### Computed electron affinity, band gap and ionisation energy of sheets that contain sulfur

Below are the electron affinity, band gap and ionisation energy of 11 sheets that contain sulfur. All values come from rVV10 calculations run in VASP 6.6.1.

| crystal | form | electron affinity (eV) | band gap (eV) | ionisation energy (eV) |
|---|---|---|---|---|
| SiS2 | 2 layers | 5.24 | 1.34 | 6.6 |
| V2Pd3S8 | 2 layers | 5.44 | 1.25 | 6.7 |
| AgBP2S6 | single layer | 4.57 | 1.25 | 5.8 |
| As2Te2S | parallel, Te over Te | 4.35 | 0.66 | 5.0 |
| SiS | single layer | 4.71 | 0.43 | 5.1 |
| SbS2 | 4 layers | 3.97 | 0.97 | 4.9 |
| GeS | 3 layers | 3.62 | 1.50 | 5.1 |
| ZrS3 | 2 layers | 4.97 | 1.17 | 6.1 |
| Sb4Se3S3 | single layer | 4.52 | 0.78 | 5.3 |
| InS | single layer | 4.98 | 1.50 | 6.5 |
| HfS2 | 2 layers | 5.25 | 1.28 | 6.5 |

For the ionisation energy, the range runs from 4.9 eV for SbS2 up to 6.7 eV for V2Pd3S8. On the whole, the ionisation energy goes up with the electron affinity: where the electron affinity is larger, the ionisation energy is mostly higher too. One exception is As2Te2S compared with GeS: As2Te2S has the larger electron affinity of the two (4.35 eV against 3.62 eV), yet its ionisation energy is lower (5.0 eV against 5.1 eV).